## Table of maximum zone-centre phonon frequency without LO shift and volume per atom for crystals that contain tungsten

This update covers 18 crystals that contain tungsten, with the maximum zone-centre phonon frequency without LO shift and volume per atom of each calculated with MACE-MPA-0 in MACE.

```
crystal,"max. phonon at Γ, no LO shift (cm⁻¹)",volume per atom (Å³)
ZrRu2W (P4/mmm),165.4,16.6
HfAlWC (R3m),499.1,15.0
Sr2CaWO6 (Pmmn),818.9,14.9
Ta2WMoP4 (Pmm2),288.7,14.8
WMoO6 (P2_1/m),981.3,14.6
WSiGe (C2/m),366.2,14.3
W3TeO12 (Pmmm),954.1,14.3
TaCo2W2 (I4/mmm),173.4,14.2
WMo2Si5Ge (Cm),383.2,13.8
Al2NiW (Heusler),322.2,13.5
VWMoC (P3m1),479.3,13.2
WGeO5 (Amm2),818.9,13.1
TaCo6W (Fm-3m),255.5,11.9
Mg2WGeO6 (R3),779.7,11.7
TaNbWC3 (Imm2),568.1,11.1
NbWMoC3 (P3m1),564.2,10.8
TaW3C2N2 (Pmm2),487.5,10.4
CrW2CN2 (Imm2),601.6,9.6
```

ZrRu2W comes out on top for volume per atom with 16.6 Å³, while CrW2CN2 sits at the bottom with 9.6 Å³. Knowing the volume per atom of a crystal in this table tells us little about its maximum zone-centre phonon frequency without LO shift. The 6 crystals that contain carbon have a mean volume per atom of 11.7 Å³, compared with 14.0 Å³ for the rest. These calculations don't settle whether each crystal can be made. A few of them exist only on paper so far.